**Calculated lattice parameter a and shear modulus for crystals with the rock-salt structure**

The values in the following table are the lattice parameter a and shear modulus of 12 crystals with the rock-salt structure. I obtained them from PET-OMAD-S calculations carried out in UPET.

```json
[
  {"crystal": "ZrC", "a (Å)": 4.67, "shear modulus (GPa)": 141.10},
  {"crystal": "HfB", "a (Å)": 4.79, "shear modulus (GPa)": 107.43},
  {"crystal": "ZnS", "a (Å)": 5.02, "shear modulus (GPa)": 48.95},
  {"crystal": "PdSe", "a (Å)": 5.19, "shear modulus (GPa)": 25.16},
  {"crystal": "ScAs", "a (Å)": 5.41, "shear modulus (GPa)": 51.30},
  {"crystal": "BaO", "a (Å)": 5.51, "shear modulus (GPa)": 38.11},
  {"crystal": "YP", "a (Å)": 5.60, "shear modulus (GPa)": 57.40},
  {"crystal": "ScBi", "a (Å)": 5.94, "shear modulus (GPa)": 35.04},
  {"crystal": "YTe", "a (Å)": 6.07, "shear modulus (GPa)": 21.56},
  {"crystal": "SnPb", "a (Å)": 6.23, "shear modulus (GPa)": 15.08},
  {"crystal": "TlCl", "a (Å)": 6.33, "shear modulus (GPa)": 6.09},
  {"crystal": "CsI", "a (Å)": 7.63, "shear modulus (GPa)": 3.77}
]
```

I find the highest shear modulus for ZrC and the lowest for CsI, at 141.10 GPa and 3.77 GPa respectively. I see a general tendency for the shear modulus to be lower in crystals whose lattice parameter a is larger. Compare YP and PdSe. Although the lattice parameter a of YP (5.60 Å) is larger than that of PdSe (5.19 Å), the shear modulus of YP (57.40 GPa) is higher than that of PdSe (25.16 GPa).